Maximum atomic spin moment and mean nearest-neighbour distance, computed for crystals that contain copper

This table lists maximum atomic spin moment and mean nearest-neighbour distance for 10 crystals that contain copper, all calculated with PBEsol in VASP.

<table>
<tr><th>crystal</th><th>structure</th><th>max. spin moment of an atom (μB)</th><th>mean nearest-neighbour distance (Å)</th></tr>
<tr><td>Mn2CuBiSe4</td><td>Cm</td><td>3.97</td><td>2.4542</td></tr>
<tr><td>YFeNi3Cu</td><td>P-6m2</td><td>2.39</td><td>2.4695</td></tr>
<tr><td>CoCu2Pt</td><td>R3m</td><td>1.71</td><td>2.5253</td></tr>
<tr><td>Co3NiCu5Pt</td><td>P4mm</td><td>1.66</td><td>2.4940</td></tr>
<tr><td>Al2Co5Cu</td><td>P3m1</td><td>1.62</td><td>2.4286</td></tr>
<tr><td>CoNi2Cu3</td><td>Cm</td><td>1.60</td><td>2.3968</td></tr>
<tr><td>CoCu3</td><td>C2/m</td><td>1.38</td><td>2.4560</td></tr>
<tr><td>Cr2CuS4</td><td>C2/m</td><td>1.05</td><td>2.2921</td></tr>
<tr><td>CuSi2SnO6</td><td>C2/c</td><td>0.61</td><td>1.7119</td></tr>
<tr><td>InCuO2</td><td>P-6m2</td><td>0.17</td><td>2.1564</td></tr>
</table>

Of all the crystals listed, Mn2CuBiSe4 comes out with the largest maximum atomic spin moment, 3.97 μB, while InCuO2 has the smallest, 0.17 μB. In most cases, a crystal with a larger mean nearest-neighbour distance also has a larger maximum atomic spin moment. One exception is Co3NiCu5Pt against Mn2CuBiSe4: Co3NiCu5Pt has the larger mean nearest-neighbour distance (2.4940 Å versus 2.4542 Å), but its maximum atomic spin moment is smaller, 1.66 μB versus 3.97 μB. With mean nearest-neighbour distance at 2.4542 Å and 2.4695 Å, Mn2CuBiSe4 and YFeNi3Cu are practically twins there, but not in maximum atomic spin moment, where they have 3.97 μB and 2.39 μB.